This table holds calculated density and maximum zone-centre phonon frequency without LO shift for 13 crystals of three elements. The method was HSE06, and the program was the unnamed code. Mean atomic mass is a property of the formula, not an output of the calculations.

| crystal | mean atomic mass (u) | density (g/cm³) | max. phonon at Γ, no LO shift (cm⁻¹) |
|---|---|---|---|
| AuPd2Sn (P4/mmm) | 132 | 12.99 | 185.06 |
| AgInTe2 (I-42d) | 119 | 5.80 | 165.24 |
| Nb2PtSi2 (Immm) | 87 | 9.59 | 518.27 |
| GeSnSe4 (I-4) | 85 | 4.53 | 289.58 |
| Cu4PdSn (C2) | 80 | 9.43 | 221.31 |
| Ti2TaSi2 (P4/mbm) | 67 | 7.33 | 468.17 |
| GaNi5P (P4/mmm) | 56 | 8.33 | 404.32 |
| Sr2MgS3 (P-3m1) | 49 | 3.43 | 316.64 |
| NiPdO2 (R-3m) | 49 | 7.77 | 643.71 |
| NiCuO2 (R-3m) | 39 | 6.05 | 670.15 |
| AlMoO4 (Cmmm) | 31 | 5.31 | 886.02 |
| B2AsN (P-4m2) | 28 | 4.88 | 888.87 |
| MgSiO3 (Cmcm) | 20 | 4.12 | 836.98 |

Top of the range in maximum zone-centre phonon frequency without LO shift: B2AsN, 888.87 cm⁻¹. Bottom: AgInTe2, 165.24 cm⁻¹. In most cases, where the mean atomic mass is higher, the maximum zone-centre phonon frequency without LO shift is lower. Not all pairs follow the trend. Nb2PtSi2 has a higher mean atomic mass than Sr2MgS3 (87 u vs. 49 u). Its maximum zone-centre phonon frequency without LO shift is higher, though: 518.27 cm⁻¹ vs. 316.64 cm⁻¹. Mean maximum zone-centre phonon frequency without LO shift: 759.22 cm⁻¹ for the 4 crystals that contain oxygen, 384.16 cm⁻¹ for the others.